### Computed lattice parameter a and shear modulus across crystals of space group P-6 that contain silicon

Calculated with PET-OMAD-S in UPET 0.3.1, the lattice parameter a and shear modulus of 13 crystals of space group P-6 that contain silicon are collected in the table below. Of the quantities shown, the mean atomic mass is the one set by the formula alone.

| crystal | a (Å) | mean atomic mass (u) | shear modulus (GPa) |
|---|---|---|---|
| Ta2Pt6Si | 7.47 | 173.38 | 33 |
| Pt6SiGeSn | 6.68 | 154.43 | 23 |
| Pt6SiGe2 | 6.65 | 149.31 | 34 |
| Pt6Si2Ge | 6.53 | 144.36 | 46 |
| Ir6Si2Ge | 6.31 | 142.46 | 40 |
| ZrPd4Si | 7.24 | 90.83 | 38 |
| Zr2Pd12Si3Ge | 7.22 | 89.80 | 40 |
| ZrPd12Si3Ge2 | 6.91 | 88.77 | 31 |
| Pd4SiGe | 6.52 | 87.73 | 51 |
| Pd6Si2Ge | 6.50 | 85.26 | 57 |
| Si3Pb3N8 | 8.31 | 58.42 | 62 |
| Hf3Si3N8 | 8.30 | 52.27 | 51 |
| Ti6GaSiB | 6.81 | 43.98 | 86 |

At 86 GPa, the shear modulus of Ti6GaSiB is the highest in the set, and at 23 GPa, that of Pt6SiGeSn is the lowest. As the shear modulus increases, the mean atomic mass mostly decreases. The tendency fails for Pt6Si2Ge and ZrPd12Si3Ge2. Although Pt6Si2Ge has the higher shear modulus, 46 GPa against 31 GPa, its mean atomic mass of 144.36 u is higher than the 88.77 u of ZrPd12Si3Ge2. Split by whether they contain platinum, the crystals differ in mean shear modulus: 34 GPa for those 4, 51 GPa for the others.